Quantum ESPRESSO calculations at the LDA level were carried out for 10 sheets that contain selenium, and the resulting ionisation energy and minimum direct gap are tabulated below. The crystal structures were relaxed beforehand with PBE+D3(BJ).

| crystal | form | ionisation energy (eV) | minimum direct gap (eV) |
|---|---|---|---|
| SnSe2 | single layer | 6.2 | 1.0 |
| HfSeS | single layer | 5.9 | 1.5 |
| PtSe2 | single layer | 5.9 | 1.5 |
| Bi2Se2S | 2 layers | 5.9 | 0.5 |
| InSe | turned 180°, Se over a hollow | 5.8 | 0.9 |
| ZrSe2 | single layer | 5.8 | 1.0 |
| Zr3HfSe8 | single layer | 5.7 | 0.3 |
| HfSe2 | 5 layers | 5.7 | 1.3 |
| As2Se3 | single layer | 5.4 | 0.9 |
| WSe2 | 2 layers | 5.2 | 1.6 |

The largest minimum direct gap in the table is found for WSe2 (1.6 eV), the smallest for Zr3HfSe8 (0.3 eV). For these crystals, the minimum direct gap cannot be judged from the ionisation energy, as no clear trend is seen.